## Density, formation energy and mean nearest-neighbour distance of crystals of space group P4/mmm

The table below lists the density, formation energy and mean nearest-neighbour distance of 10 crystals of space group P4/mmm. All values were calculated with HSE06 in the unnamed code.

```
crystal    density (g/cm³)  formation energy (eV/atom)  mean nearest-neighbour distance (Å)
BaNaTa2O6             7.92                     −2.8359                               2.1733
GaRh5P               10.62                     −0.6252                               2.4519
Al4Ni3Rh              6.62                     −0.8524                               2.4876
V3Mo                  7.61                     −0.0640                               2.6030
NbMoSi4               6.02                     −0.5152                               2.6151
Nb3Co2Cu              9.04                      0.2358                               2.6442
In2Co                 8.41                      0.1960                               2.6493
Pt2WMo               18.48                     −0.2363                               2.6928
Ti3Al2W               6.60                     −0.3328                               2.7375
TaAu3                18.37                     −0.0454                               2.8787
```

The mean nearest-neighbour distance ranges from 2.1733 Å for BaNaTa2O6 to 2.8787 Å for TaAu3. The table shows a tendency for the mean nearest-neighbour distance to grow as the formation energy grows. The tendency does not hold for Nb3Co2Cu and Ti3Al2W: Nb3Co2Cu has the higher formation energy, 0.2358 eV/atom against −0.3328 eV/atom, but a smaller mean nearest-neighbour distance, 2.6442 Å against 2.7375 Å.